For 8 crystals of space group R3 that contain germanium, we calculated the volume per atom and density with PET-OMat-S as implemented in UPET. Unlike the other columns, the mean atomic mass was not calculated but taken from the formula.

| crystal | volume per atom (Å³) | density (g/cm³) | mean atomic mass (u) |
|---|---|---|---|
| Ca3Si5Ge | 21.79 | 2.82 | 37 |
| HfCd2GeO6 | 11.84 | 8.02 | 57 |
| Si3Ge | 21.15 | 3.08 | 39 |
| MnRu3Ge4 | 14.46 | 9.31 | 81 |
| Cd2SiGeO6 | 11.32 | 6.18 | 42 |
| Ge3Sn3N8 | 13.58 | 5.99 | 49 |
| Ge4P5N3 | 14.71 | 4.58 | 41 |
| Ni4SiGe3 | 12.75 | 7.82 | 60 |

The largest volume per atom in the table belongs to Ca3Si5Ge, at 21.79 Å³, and the smallest volume per atom to Cd2SiGeO6, at 11.32 Å³. A larger volume per atom generally goes with a lower density, although not in every case. The tendency does not hold for MnRu3Ge4 and Cd2SiGeO6. Although MnRu3Ge4 has a larger volume per atom, 14.46 Å³ compared with 11.32 Å³, its density of 9.31 g/cm³ is higher than the 6.18 g/cm³ of Cd2SiGeO6. For MnRu3Ge4, the mean atomic mass is 81 u. For Cd2SiGeO6, it is 42 u. This difference explains why MnRu3Ge4 is the denser crystal although its volume per atom is larger. Density is the mean atomic mass divided by the volume per atom.